### Calculated density and volume per atom for crystals of space group P-6m2

The density and volume per atom below were calculated for 11 crystals of space group P-6m2 with PBE, using VASP 6.6.1. Mean atomic mass is fixed by the formula and is not a result of the calculations.

| crystal | mean atomic mass (u) | density (g/cm³) | volume per atom (Å³) |
|---|---|---|---|
| MgH6 | 4.3 | 0.881 | 8.17 |
| AlSiB | 22.0 | 2.695 | 13.53 |
| Ho2O | 115.3 | 9.601 | 19.94 |
| CaGaAs | 61.6 | 4.303 | 23.76 |
| MgS5 | 30.8 | 2.087 | 24.48 |
| La2HfO2 | 97.7 | 6.513 | 24.90 |
| InBiSe4 | 106.6 | 6.883 | 25.72 |
| GdOsS3 | 88.7 | 5.674 | 25.97 |
| HfNbTe4 | 130.3 | 7.845 | 27.58 |
| Si2Sn5 | 92.8 | 3.739 | 41.22 |
| Sr3Al2O | 55.5 | 2.192 | 42.03 |

Density and mean atomic mass mostly rise together: a higher density usually means a higher mean atomic mass. AlSiB goes against this: its density is higher than that of MgS5 (2.695 g/cm³ against 2.087 g/cm³), yet its mean atomic mass is lower (22.0 u against 30.8 u). MgS5 is less dense than AlSiB despite its heavier atoms, because they take up more room (24.48 Å³ per atom against 13.53 Å³). The density ranges from 0.881 g/cm³ for MgH6 to 9.601 g/cm³ for Ho2O.